Calculated basal-plane Drude plasma energy, formation energy, product of resistivity and mean free path and maximum zone-centre phonon frequency without LO shift for crystals that contain ruthenium

The table lists the basal-plane Drude plasma energy, formation energy, product of resistivity and mean free path and maximum zone-centre phonon frequency without LO shift of 9 crystals that contain ruthenium, calculated with PBEsol in GPAW.

| crystal | basal-plane Drude plasma energy (eV) | formation energy (eV/atom) | resistivity × mean free path (×10⁻¹⁶ Ω m²) | max. phonon at Γ, no LO shift (cm⁻¹) |
|---|---|---|---|---|
| Ta2RuW (P4/mmm) | 4.33 | −0.27 | 15.8 | 208.4 |
| Ru2SiGe (P4/mmm) | 6.09 | −0.49 | 15.4 | 404.6 |
| Nb2RuMo (P4/mmm) | 4.47 | −0.22 | 15.0 | 261.8 |
| Ti2AlRu (P4/mmm) | 3.87 | −0.49 | 11.0 | 321.1 |
| NbRuGe (P-6m2) | 4.80 | −0.44 | 10.1 | 275.4 |
| TaRuGe (P-6m2) | 5.05 | −0.39 | 9.7 | 278.4 |
| Cu2RuMo (P4/mmm) | 7.10 | 0.28 | 7.2 | 258.4 |
| RuMo (WC type) | 7.63 | 0.06 | 5.9 | 164.9 |
| IrRu (P4/mmm) | 10.09 | −0.03 | 3.9 | 179.8 |

Of all entries, IrRu reaches the highest basal-plane Drude plasma energy (10.09 eV) and Ti2AlRu the lowest (3.87 eV). In most pairs, the crystal with the larger product of resistivity and mean free path has the lower basal-plane Drude plasma energy. The tendency fails for Ru2SiGe and Ti2AlRu. Although Ru2SiGe has the larger product of resistivity and mean free path, 15.4 ×10⁻¹⁶ Ω m² against 11.0 ×10⁻¹⁶ Ω m², its basal-plane Drude plasma energy of 6.09 eV is higher than the 3.87 eV of Ti2AlRu.